Calculated elastic constant C33, mean nearest-neighbour distance and bulk modulus: crystals of space group P4/mmm

The table lists elastic constant C33, mean nearest-neighbour distance and bulk modulus for 7 crystals of space group P4/mmm. All values were calculated with PBEsol in VASP.

| crystal | C33 (GPa) | mean nearest-neighbour distance (Å) | bulk modulus (GPa) |
|---|---|---|---|
| K4HF3 | 58.5 | 2.6546 | 27.6 |
| BaHfZn2 | 97.8 | 2.9620 | 57.6 |
| MnCd2 | 116.0 | 2.7472 | 62.1 |
| FePbO2 | 133.3 | 2.3787 | 118.2 |
| Al2SbP | 168.1 | 2.6955 | 82.1 |
| Ta2VMo3 | 411.4 | 2.7128 | 245.2 |
| FeSi2 | 484.1 | 2.3367 | 198.6 |

- At 484.1 GPa, FeSi2 has the highest elastic constant C33 in the table. At the other end stands K4HF3, with 58.5 GPa.
- Crystals with a higher bulk modulus mostly have a higher elastic constant C33 as well. The rule has exceptions.
- One exception is FePbO2. Its bulk modulus of 118.2 GPa exceeds the 82.1 GPa of Al2SbP. Its elastic constant C33, 133.3 GPa, is nevertheless lower than the 168.1 GPa of Al2SbP.